Below are electron affinity, band gap and ionisation energy of 11 films with (11-20) faces. They come from HSE03 calculations run in VASP. All structures come from an earlier relaxation with PBE.

```
crystal          crystal structure    film  electron affinity (eV)  band gap (eV)  ionisation energy (eV)
In2PN(11-20)                  P3m1   7.8 Å                     4.5          1.039                   5.542
SiC(11-20)                   P-6m2   6.2 Å                     4.3          1.233                   5.492
RbAsF6(11-20)                  R-3  11.7 Å                     4.0          7.034                  11.003
CdZnS2(11-20)                  R3m   8.0 Å                     3.8          2.800                   6.590
AlBN2(11-20)                   R3m   4.3 Å                     3.5          1.925                   5.438
AlInSbAs(11-20)                R3m   4.4 Å                     3.5          1.969                   5.476
GaInAs2(11-20)                P3m1   4.2 Å                     3.5          2.244                   5.741
TlBiSe2(11-20)                R-3m   8.6 Å                     3.4          1.616                   5.035
TiSiC2(11-20)                  R3m   6.4 Å                     3.2          1.339                   4.516
AlN(11-20)                wurtzite   4.7 Å                     3.0          2.951                   5.993
BeSe(11-20)               wurtzite   3.7 Å                     2.5          4.558                   7.016
```

Crystals with a higher ionisation energy mostly have a larger band gap as well. The tendency does not hold for In2PN(11-20) and AlBN2(11-20). In2PN(11-20) has a higher ionisation energy (5.542 eV vs. 5.438 eV). Its band gap is nonetheless smaller (1.039 eV vs. 1.925 eV).

The mean ionisation energy is 7.407 eV among the 3 crystals that contain arsenic. It is 5.703 eV among the others. For the ionisation energy, TiSiC2(11-20) marks the low end of the table and RbAsF6(11-20) the high end.